### Calculated minimum direct gaps of crystals that contain oxygen

We calculated the minimum direct gaps of 12 crystals that contain oxygen. The method was WC, and the program was Quantum ESPRESSO. The results are in the table. The geometries came from an earlier relaxation with PBE. The mean atomic mass was not a result of the calculations. It followed from the formula.

| crystal | structure | minimum direct gap (eV) | mean atomic mass (u) |
|---|---|---|---|
| La3YO6 | Cm | 3.86 | 60.16 |
| Li2Nb2PbO7 | I4/mmm | 2.18 | 43.24 |
| MgZn3O4 | Amm2 | 1.19 | 35.56 |
| AlInCdO4 | R3m | 0.95 | 45.46 |
| TaAlO4 | Cmmm | 1.84 | 45.32 |
| BaHfO2F2 | R3m | 4.66 | 64.30 |
| SrHfAl2O6 | Imm2 | 4.10 | 41.61 |
| Ba2TaGaO6 | P4/mmm | 1.76 | 62.13 |
| ZrGe3O8 | C222 | 2.24 | 36.43 |
| Ba2ScNbO6 | Fm-3m | 2.65 | 50.85 |
| BaCaZr2O6 | Amm2 | 3.54 | 45.59 |
| AlPO4 | P2_1 | 5.49 | 20.33 |

We looked for a link between mean atomic mass and minimum direct gap. The table showed none that was clear. AlInCdO4 and BaCaZr2O6 had nearly the same mean atomic mass, 45.46 u and 45.59 u. Their minimum direct gap differed clearly: 0.95 eV against 3.54 eV. The largest minimum direct gap belonged to AlPO4. It came to 5.49 eV. The smallest belonged to AlInCdO4, at 0.95 eV.